Using SevenNet-l3i5 in SevenNet 0.13.0, we calculated the mean nearest-neighbour distance and formation energy of 13 crystals that contain tantalum, and the results are listed below. For mean atomic mass, the formula is all that is needed, so this column is not a calculated property.

```
crystal	mean nearest-neighbour distance (Å)	formation energy (eV/atom)	mean atomic mass (u)
TaNb2In (P2/m)	2.82	0.325	120.40
ZrTa (Cmmm)	2.95	0.196	136.09
Ta3Nb3HgSn (R3)	2.72	0.014	142.61
TaWMo (Fmm2)	2.73	-0.123	153.58
TaW3Si5 (Cm)	2.58	-0.299	96.99
TaNbSi4 (Amm2)	2.55	-0.452	64.37
TaAsO (C2/m)	2.12	-1.164	90.62
ZrHfTaNb2N5 (Imm2)	2.21	-1.276	70.65
HfTaN2 (P-6m2)	2.22	-1.461	96.86
TaNO (C2/m)	1.96	-1.920	70.32
TaAlO4 (Cmc2_1)	1.85	-2.705	45.32
KLaTa2O6 (P4/mmm)	2.19	-2.783	63.59
TaO2F (P4/mmm)	1.97	-2.909	57.99
```

A larger mean nearest-neighbour distance mostly comes with a higher formation energy in this table, though not in every case. Exceptions exist. For HfTaN2, the mean nearest-neighbour distance is 2.22 Å and the formation energy −1.461 eV/atom, for TaAsO they are 2.12 Å and −1.164 eV/atom, so the mean nearest-neighbour distance of HfTaN2 is larger while its formation energy is lower. Despite nearly matching mean nearest-neighbour distance (2.22 Å for HfTaN2, 2.19 Å for KLaTa2O6), the two differ clearly in formation energy, with −1.461 eV/atom and −2.783 eV/atom. The 5 crystals that contain oxygen have a mean formation energy of −2.296 eV/atom. The rest average −0.385 eV/atom.